The table lists volume per atom and density for 9 crystals of space group Fm-3m. All values were calculated with PET-OMat-S in UPET. Whether every one of these crystals can be made is not shown by such calculations. Some are known only on paper.

```
crystal     volume per atom (Å³)  density (g/cm³)
Cs2KAsI6                   49.56            3.824
Ti6Ga16Ni7                 14.41            7.208
NaLaZr2O6                  14.21            5.147
K2AgSbBr6                  35.63            3.669
K3ErI6                     51.13            3.397
AlRuBi2O6                  11.69            9.120
La2MnCoO6                  11.92            6.794
Cs2TaCl6                   33.44            3.638
Li2PtCl6                   24.49            3.176
```

- Of all entries, K3ErI6 shows the largest volume per atom (51.13 Å³) and AlRuBi2O6 the smallest (11.69 Å³).
- As a rule, where the density is higher, the volume per atom is smaller.
- The tendency does not always hold. For Cs2KAsI6, the density is higher than for Li2PtCl6 (3.824 g/cm³ against 3.176 g/cm³), and still its volume per atom is larger (49.56 Å³ against 24.49 Å³).
- Cs2KAsI6 is denser than Li2PtCl6 even though its volume per atom is larger. The reason is mass: its atoms average 114.12 u against 46.85 u for Li2PtCl6. Density is mean atomic mass over volume per atom, so this accounts for the difference.
- Mean volume per atom: 45.44 Å³ for the 3 crystals that contain potassium, 18.36 Å³ for the others.